Please find below the density and volume per atom of 11 crystals of space group I4mm that contain sulfur, which I calculated with r2SCAN in VASP.

```
crystal       density (g/cm³)  volume per atom (Å³)
Ge4SnTe2S3              4.971                25.406
Cd2SnSe2S               6.258                23.594
Ba4BiPS                 4.662                41.791
Cd4SnTe2S3              6.170                24.752
SnPb4Te2S3              7.285                29.609
Na4Ag4Te2SeS            5.326                23.114
TaVS5                   2.958                31.453
GeSn4Te3S2              5.697                28.985
Mg2SnSe2S               4.440                22.274
Ba4Ti3SnS12             4.232                23.469
TaSbS5                  3.210                34.219
```

The density ranges from 2.958 g/cm³ for TaVS5 to 7.285 g/cm³ for SnPb4Te2S3. In this table, the volume per atom and the density do not appear to be related in any clear way. The relation used throughout is that density equals the mean atomic mass divided by the volume per atom. The factor 1.6605 converts from u per Å³ to g/cm³. Cd2SnSe2S and Ba4Ti3SnS12 have nearly the same volume per atom (23.594 Å³ and 23.469 Å³) but clearly different values of density (6.258 g/cm³ and 4.232 g/cm³).